### Calculated band gaps of crystals of two elements

For 15 crystals of two elements, the band gaps were calculated with PBE0, using the unnamed code, and the results are collected in the following table. The column of mean atomic masses was derived from the formulas, not from the calculations.

```
crystal,structure,mean atomic mass (u),band gap (eV)
CuO,Cc,40,0.0
PbF2,fluorite,82,6.5
Ga2O3,C2/m,37,4.9
InSe,P-6m2,97,2.1
ScAl3,Cu3Au type,31,0.0
AlAs,wurtzite,51,3.1
CoSb3,skutterudite,106,1.2
GaF,CsCl type,44,1.4
MgSe,zinc blende,52,4.3
Sr2C,antifluorite,62,1.0
PbI2,P6_3mc,154,3.6
InN,wurtzite,64,1.3
Al2O3,R3m,20,6.8
HfO2,fluorite,70,6.2
SnSe2,CdI2 type,92,2.1
```

Averaged over the 4 crystals that contain oxygen, the band gap comes to 4.5 eV, against 2.4 eV for the crystals that do not. If the crystals are sorted by band gap, the values of mean atomic mass show no recognisable trend.